Computed densities of states near the Fermi level, crystals of space group P4/mmm

The table gives densities of states near the Fermi level for 10 crystals of space group P4/mmm, calculated with r2SCAN in VASP. Crystal structures were relaxed with PBEsol before these calculations. Mean atomic mass is not a calculated result. It follows from the formula.

| crystal | mean atomic mass (u) | DOS within 0.2 eV of the Fermi level (states/eV per atom) |
|---|---|---|
| Ca2TiTaO6 | 40.50 | 0.20 |
| La2GaRuO6 | 54.46 | 0.17 |
| Ba2ZrNbO6 | 55.48 | 0.23 |
| TiTaN2 | 64.21 | 0.43 |
| TiTaAl2 | 70.70 | 0.55 |
| MnFe6Pt | 73.14 | 0.46 |
| TaCo2Ir | 122.76 | 0.63 |
| Sr5AlHg4 | 126.74 | 0.59 |
| Ag3Au | 130.15 | 0.24 |
| CoPtW6 | 169.63 | 0.75 |

- Crystals with a higher density of states near the Fermi level mostly have a higher mean atomic mass as well.
- TiTaAl2 goes against this. Its density of states near the Fermi level is higher than that of Ag3Au (0.55 states/eV per atom against 0.24 states/eV per atom), yet its mean atomic mass is lower (70.70 u against 130.15 u).
- Mean density of states near the Fermi level: 0.20 states/eV per atom for the 3 crystals that contain oxygen, 0.52 states/eV per atom for the rest.
- Of the crystals listed, CoPtW6 has the highest density of states near the Fermi level (0.75 states/eV per atom). The lowest belongs to La2GaRuO6 (0.17 states/eV per atom).